Mean nearest-neighbour distance and bulk modulus in crystals of space group I4/mmm

The table lists the mean nearest-neighbour distance and bulk modulus of 12 crystals of space group I4/mmm, calculated with r2SCAN in the unnamed plane-wave code. Unlike the other quantities, the mean atomic mass is obtained from the formula rather than from the calculations.

| crystal | mean nearest-neighbour distance (Å) | bulk modulus (GPa) | mean atomic mass (u) |
|---|---|---|---|
| Ba2Fe2Se2Cl2O | 2.686 | 58 | 70 |
| NbSi2 | 2.680 | 179 | 50 |
| In3Sn | 3.294 | 44 | 116 |
| NiSi2 | 2.274 | 146 | 38 |
| TaAl3 | 2.712 | 143 | 65 |
| AlAg2 | 2.730 | 110 | 81 |
| Be12Pt | 2.155 | 137 | 23 |
| LiAu8 | 2.841 | 136 | 176 |
| Cr2Ga | 2.447 | 209 | 58 |
| Pt5Rh3 | 2.749 | 276 | 161 |
| Ge | 2.446 | 65 | 73 |
| NiCu2Ag | 2.592 | 157 | 73 |

The mean nearest-neighbour distance of In3Sn, 3.294 Å, is the largest mean nearest-neighbour distance in the set. At the other end lies Be12Pt, with 2.155 Å. Across the table, mean nearest-neighbour distance and mean atomic mass tend to increase together: crystals with a larger mean nearest-neighbour distance mostly have a higher mean atomic mass. Comparing NbSi2 with Ge gives a counterexample. The mean nearest-neighbour distance of NbSi2 (2.680 Å) exceeds that of Ge (2.446 Å), while the mean atomic mass of NbSi2 (50 u) is lower than that of Ge (73 u).